Table of minimum direct gaps, crystals that contain fluorine

For 12 crystals that contain fluorine, minimum direct gaps were calculated with PBEsol+D3(BJ), using GPAW 26.7.0. The results are tabulated below. The crystal structures used here had been relaxed with r2SCAN. Mean atomic mass is not a calculated result. It follows from the formula.

```
crystal             minimum direct gap (eV)  mean atomic mass (u)
RbCdCO3F (P-6m2)                        1.6                  39.6
Sr2Au2SeSF2 (P4mm)                      0.3                  89.8
Ag5Cl4F (I4/mmm)                        1.1                  70.0
Cs3HF2 (Immm)                           3.3                  73.0
KBrF4 (I4/mcm)                          3.3                  32.5
Rb2SiF6 (Fm-3m)                         7.3                  34.8
Sr2Cu2SeSF2 (P4mm)                      1.3                  56.4
NaMgF3 (Pnma)                           7.1                  20.9
Au5Cl4F (I4/mmm)                        1.2                 114.6
KIF4 (I4/mcm)                           3.0                  40.3
CsKF2 (P4/mmm)                          5.1                  52.5
KClF4 (I4/mcm)                          3.5                  25.1
```

Crystals with a larger minimum direct gap mostly have a lower mean atomic mass. Cs3HF2 and RbCdCO3F go against this tendency. Cs3HF2 has the larger minimum direct gap (3.3 eV against 1.6 eV), yet its mean atomic mass is higher: 73.0 u against 39.6 u. The series KClF4 3.5 eV, KBrF4 3.3 eV, KIF4 3.0 eV shows minimum direct gap decreasing at every step down the group.